Density, mean nearest-neighbour distance and minimum direct gap for a set of crystals of space group C2/m

We calculated the density, mean nearest-neighbour distance and minimum direct gap of 14 crystals of space group C2/m. The method was AM05, and the program was SIESTA. The results fill the table below.

```
crystal     density (g/cm³)  mean nearest-neighbour distance (Å)  minimum direct gap (eV)
Pb4Te2SeS             8.076                               3.0727                    0.618
GaInN2                7.865                               2.1834                    0.365
InAlN2                6.611                               2.1380                    1.858
ScInN2                6.482                               2.2601                    1.426
HfSi3O8               6.044                               1.8116                    3.291
AgAsO2                5.822                               1.9370                    1.912
Li3Zn2SbO6            5.197                               2.0782                    2.558
In2Si2O7              4.930                               1.7330                    2.646
Mg4Te2SeS             4.238                               2.7651                    0.548
TiO2                  3.715                               1.8533                    2.948
Na3Ag2Cl5             3.534                               2.7670                    2.854
MgV2O6                3.161                               1.7414                    2.723
Na3In2Cl5             2.951                               2.8691                    3.037
Na3Li2Cl5             2.092                               2.6824                    5.378
```

The density and the minimum direct gap tend to move in opposite directions. Where the density is higher, the minimum direct gap is usually smaller. The tendency does not hold for HfSi3O8 and Mg4Te2SeS. With 6.044 g/cm³ against 4.238 g/cm³, HfSi3O8 has the higher density, but with 3.291 eV against 0.548 eV, its minimum direct gap is larger. Likewise, compare TiO2 with MgV2O6. The density is 3.715 g/cm³ for TiO2 and 3.161 g/cm³ for MgV2O6. The minimum direct gap is 2.948 eV for TiO2 and 2.723 eV for MgV2O6. Here the crystal with the higher density has the minimum direct gap that is larger. The 3 crystals that contain sodium have a mean minimum direct gap of 3.756 eV. The others average 1.899 eV. At the top for minimum direct gap stands Na3Li2Cl5, with 5.378 eV. At the bottom stands GaInN2, with 0.365 eV.